This table gives the elastic constant C33, shear modulus, transverse speed of sound and Poisson's ratio of 13 crystals that contain iridium. The values come from PET-OMat-S calculations run in UPET.

| crystal | structure | C33 (GPa) | shear modulus (GPa) | transverse speed of sound (km/s) | Poisson's ratio |
|---|---|---|---|---|---|
| AlRh2Ir | P4/mmm | 292.17 | 120 | 3.085 | 0.28 |
| TiAlIrRu | P4mm | 391.89 | 108 | 3.176 | 0.28 |
| NiIrRu2 | P-6m2 | 474.27 | 128 | 3.024 | 0.30 |
| TaVIr2 | P4/mmm | 424.20 | 120 | 2.654 | 0.30 |
| Mn2PdIr | P4/mmm | 183.06 | 62 | 2.315 | 0.30 |
| CuIr | R-3m | 333.29 | 93 | 2.428 | 0.32 |
| Cu2Ir | CdI2 type | 317.84 | 83 | 2.469 | 0.32 |
| PtIrGe | half-Heusler | 355.77 | 69 | 2.117 | 0.34 |
| Al6Co3AgIr2 | P-3m1 | 274.70 | 56 | 2.522 | 0.35 |
| SrIrAs | P6_3/mmc | 88.26 | 26 | 1.791 | 0.35 |
| Y4MgScIr2 | R-3m | 103.85 | 23 | 1.765 | 0.36 |
| Cu3Ir | I4/mmm | 208.94 | 52 | 2.034 | 0.37 |
| AlCu2Ir | R3m | 293.48 | 35 | 1.789 | 0.41 |

The mean Poisson's ratio is 0.35 for the 4 crystals that contain copper. It is 0.32 for the remaining crystals. Crystals with a higher Poisson's ratio mostly have a lower transverse speed of sound. This is a tendency, and exceptions occur. Against the trend, the transverse speed of sound of Al6Co3AgIr2 is higher than that of Mn2PdIr, at 2.522 km/s against 2.315 km/s. This holds although the Poisson's ratio of Al6Co3AgIr2 is higher, at 0.35 against 0.30.